Calculated minimum direct gap and ionisation energy of films that contain oxygen

The table below lists the minimum direct gap and ionisation energy of 7 films that contain oxygen, which I calculated with r2SCAN+D4 in VASP. For the structures I relied on a prior relaxation with PBE, a separate method from the one behind these numbers.

| crystal | crystal structure | film | minimum direct gap (eV) | ionisation energy (eV) |
|---|---|---|---|---|
| Li2SO4(100) | P2_1/c | 8.1 Å | 6.6 | 7.570 |
| Al2O3(0001) | R-3c | 8.7 Å | 5.5 | 6.879 |
| SiO2(001) | P4_12_12 | 12.4 Å | 4.3 | 8.469 |
| MgO(110) | zinc blende | 9.8 Å | 3.6 | 5.802 |
| Mg3ZnO4(11-20) | P3m1 | 8.2 Å | 2.8 | 5.676 |
| LaCuSO(100) | P4/nmm | 8.0 Å | 2.1 | 4.064 |
| CdO(110) | zinc blende | 9.1 Å | 0.8 | 5.868 |

If I compare two crystals from the table, the one with the larger minimum direct gap more often than not has the higher ionisation energy. Not every pair fits. For Mg3ZnO4(11-20) and CdO(110) the minimum direct gap is 2.8 eV and 0.8 eV, the ionisation energy 5.676 eV and 5.868 eV, so Mg3ZnO4(11-20) has the lower ionisation energy in spite of its larger minimum direct gap. At one end of the range in ionisation energy stands SiO2(001) with 8.469 eV, at the other LaCuSO(100) with 4.064 eV.